Each row holds one of 10 crystals of space group P-43m that contain phosphorus, together with its elastic constant C44 and lattice parameter a. The values come from GFN1-xTB calculations run in tblite 0.8.0.

```
crystal  C44 (GPa)   a (Å)
In4P3N          30  5.7875
Al4SbP3         41  5.6125
Al4As3P         41  5.5653
Al3GaP4         42  5.5753
Al4AsP3         47  5.5549
AlB3P4          88  4.8584
GaB3P4          90  4.8905
B4SbP3         136  4.7103
B4P3N          186  4.3569
B4PN3          288  3.8944
```

- A higher elastic constant C44 usually comes with a smaller lattice parameter a in this table, with some exceptions.
- One exception is Al3GaP4: its elastic constant C44 is higher than that of Al4As3P (42 GPa against 41 GPa), yet its lattice parameter a is larger, at 5.5753 Å against 5.5653 Å.
- For the crystals that contain boron, 5 in number, the mean elastic constant C44 is 158 GPa. The rest come to 40 GPa.
- Of all entries, B4PN3 has the highest elastic constant C44 (288 GPa) and In4P3N the lowest (30 GPa).